Here I collect 7 films that contain selenium together with their ionisation energy and minimum direct gap. All values come from my own RPBE calculations in GPAW 26.7.0. For the structures I relied on a prior relaxation with r2SCAN, a separate method from the one behind these numbers.

| crystal | crystal structure | film | ionisation energy (eV) | minimum direct gap (eV) |
|---|---|---|---|---|
| HfTiSe4(010) | P2_1/m | 7.7 Å | 5.84 | 0.9 |
| PbSe(110) | rock salt | 13.2 Å | 4.50 | 1.0 |
| SnPb2Se3(100) | Immm | 8.5 Å | 4.18 | 1.0 |
| HfSe2(001) | P2_1/c | 9.9 Å | 5.16 | 1.1 |
| ZnHgSe2(11-20) | P3m1 | 8.3 Å | 5.54 | 1.3 |
| Hg2TeSe(11-20) | R3m | 4.6 Å | 4.96 | 1.4 |
| Li2Se(110) | antifluorite | 17.0 Å | 4.95 | 3.4 |

Here ionisation energy and minimum direct gap do not follow each other in any obvious way. With 4.96 eV and 4.95 eV, Hg2TeSe(11-20) and Li2Se(110) are almost equal in ionisation energy. Their minimum direct gap, however, is 1.4 eV and 3.4 eV. At one end of the range in minimum direct gap stands Li2Se(110) with 3.4 eV, at the other HfTiSe4(010) with 0.9 eV.